The outward shift of the neighbours, density of states near the Fermi level and maximum shift of a host atom of point defects in crystals that contain ruthenium from calculation

Below are the outward shift of the neighbours, density of states near the Fermi level and maximum shift of a host atom of 14 point defects in crystals that contain ruthenium, all calculated with r2SCAN using the unnamed code.

| crystal | crystal structure | defect | mean outward shift of neighbours (Å) | DOS within 0.4 eV of the Fermi level (states/eV per atom) | max. shift of a host atom (Å) |
|---|---|---|---|---|---|
| Ba2RuPbO6 | I4/m | Pb-on-Ba antisite, cell of 30 atoms | 0.00 | 0.14 | 0.39 |
| ZrNiRuSi2 | I-4m2 | Ru vacancy, cell of 24 atoms | -0.20 | 0.43 | 0.20 |
| ThRu2B2 | Fddd | Th vacancy, cell of 29 atoms | 0.03 | 0.34 | 0.12 |
| RuB2 | Pmmn | Ru vacancy, cell of 23 atoms | -0.08 | 0.24 | 0.12 |
| Al3CuRu2 | P4/mmm | Al-on-Cu antisite, cell of 24 atoms | 0.02 | 0.31 | 0.11 |
| RuWN | P4/nmm | N vacancy, cell of 23 atoms | 0.00 | 0.66 | 0.10 |
| PtRu2 | Immm | Ru vacancy, cell of 26 atoms | 0.01 | 1.00 | 0.08 |
| RuO2 | rutile | O vacancy, cell of 23 atoms | 0.03 | 0.61 | 0.08 |
| Mg2Ga3Ru | R-3m | Ga-on-Ru antisite, cell of 24 atoms | 0.02 | 0.31 | 0.07 |
| RuW | WC type | Ru vacancy, cell of 35 atoms | 0.00 | 0.83 | 0.05 |
| Nb7Ru | I4/mmm | Ru vacancy, cell of 31 atoms | 0.00 | 0.93 | 0.04 |
| CoRuMo2 | P4/mmm | Ru-on-Co antisite, cell of 32 atoms | 0.03 | 0.87 | 0.04 |
| PtRu3 | Imm2 | Ru-on-Pt antisite, cell of 36 atoms | -0.03 | 1.02 | 0.04 |
| AlRu | CsCl type | Ru vacancy, cell of 31 atoms | 0.02 | 0.64 | 0.02 |

Of the crystals in the table, the Pb-on-Ba antisite in Ba2RuPbO6 has the largest maximum shift of a host atom, at 0.39 Å, and the Ru vacancy in AlRu has the smallest maximum shift of a host atom, at 0.02 Å. Crystals with a larger maximum shift of a host atom mostly have a lower density of states near the Fermi level. The tendency does not hold for the Ru vacancy in PtRu2 and the Ru vacancy in AlRu. With 0.08 Å against 0.02 Å, the Ru vacancy in PtRu2 has the larger maximum shift of a host atom, but its density of states near the Fermi level, 1.00 states/eV per atom, is higher than that of the Ru vacancy in AlRu, 0.64 states/eV per atom. The N vacancy in RuWN and the Ga-on-Ru antisite in Mg2Ga3Ru likewise do not follow the tendency. With 0.10 Å against 0.07 Å, the N vacancy in RuWN has the larger maximum shift of a host atom, while its density of states near the Fermi level, 0.66 states/eV per atom, is higher than the 0.31 states/eV per atom of the Ga-on-Ru antisite in Mg2Ga3Ru.